Crystals that contain scandium and their formation energy, band gap and density

Below are the formation energy, band gap and density of 16 crystals that contain scandium. All values were calculated with r2SCAN using VASP.

\begin{tabular}{lrrrr}
\hline
crystal & structure & formation energy (eV/atom) & band gap (eV) & density (g/cm³) \\
\hline
ScTaN2O & Cmmm & -2.134 & 1.85 & 5.472 \\
Sc3InN4 & I4/mmm & -1.616 & 1.00 & 5.383 \\
ScAuSn & half-Heusler & -0.864 & 0.23 & 8.847 \\
Sc2Ga3InN6 & P-3m1 & -0.795 & 1.91 & 6.480 \\
CsScNb2O7 & P4/mmm & -2.872 & 1.47 & 4.779 \\
La2LuScO6 & R3 & -3.716 & 3.99 & 6.074 \\
ScHfGa4 & Pmmm & -0.501 & 0.00 & 8.118 \\
YSc4AlN6 & P2/m & -1.932 & 0.56 & 4.547 \\
LuSc3Os8 & P3m1 & -0.444 & 0.00 & 15.138 \\
LaScO3 & C2/m & -3.781 & 3.42 & 4.723 \\
YSc2InN4 & P4/mmm & -1.530 & 0.71 & 5.734 \\
MgSc4ZnSe8 & F-43m & -1.740 & 0.96 & 4.384 \\
Mg3Sc & P6\_3/mmc & 0.244 & 0.00 & 1.907 \\
Sc4In2BN7 & I4mm & -0.977 & 0.00 & 5.405 \\
Sr2ScRuO6 & C2/m & -2.805 & 0.66 & 5.435 \\
ScInBN3 & P-3m1 & -0.200 & 0.00 & 4.593 \\
\hline
\end{tabular}

Of the crystals in the table, Mg3Sc has the highest formation energy, at 0.244 eV/atom, and LaScO3 the lowest, at -3.781 eV/atom. On the whole, the band gap goes down as the formation energy goes up, although some crystals may not fit the trend.

Compare Sc2Ga3InN6 with YSc4AlN6. The formation energy is higher for Sc2Ga3InN6 (-0.795 eV/atom against -1.932 eV/atom), but the band gap of Sc2Ga3InN6 is larger (1.91 eV against 0.56 eV). The same happens with Sc3InN4 and Sr2ScRuO6. At -1.616 eV/atom, Sc3InN4 has the higher formation energy (-2.805 eV/atom for Sr2ScRuO6), and still its band gap of 1.00 eV is larger than the 0.66 eV found for Sr2ScRuO6. Averaged over the 5 crystals that contain oxygen, the formation energy is -3.062 eV/atom. The other crystals average -0.941 eV/atom.